For this table we took 7 crystals of three elements and ran r2SCAN+rVV10 calculations in the unnamed code to get their longitudinal speed of sound, transverse speed of sound, minimum direct gap and Young's modulus.

```
crystal               longitudinal speed of sound (km/s)  transverse speed of sound (km/s)  minimum direct gap (eV)  Young's modulus (GPa)
YPtSb (half-Heusler)                                4.39                              2.39                    0.549                    140
GaInAs2 (Amm2)                                      4.56                              2.57                    0.393                     92
GaInAs2 (P-4m2)                                     4.56                              2.56                    0.351                     92
Ca2PbO4 (Pbam)                                      5.76                              3.15                    2.206                    156
ScTaO4 (Pnc2)                                       6.51                              3.38                    4.138                    208
ZrGe3O8 (Cmmm)                                      8.29                              4.60                    2.697                    322
GaBO3 (R-3c)                                        8.70                              4.89                    5.104                    304
```

There was a rough trend: a larger minimum direct gap tended to come with a higher Young's modulus. An exception we marked was ScTaO4. Its minimum direct gap of 4.138 eV was larger than the 2.697 eV of ZrGe3O8, but its Young's modulus of 208 GPa came out lower than the 322 GPa of ZrGe3O8. Of all the crystals, GaBO3 had the largest minimum direct gap, 5.104 eV, and GaInAs2 (P-4m2) had the smallest minimum direct gap, 0.351 eV. Averaged over the 4 crystals that contain oxygen, the minimum direct gap came to 3.536 eV, and over the rest to 0.431 eV.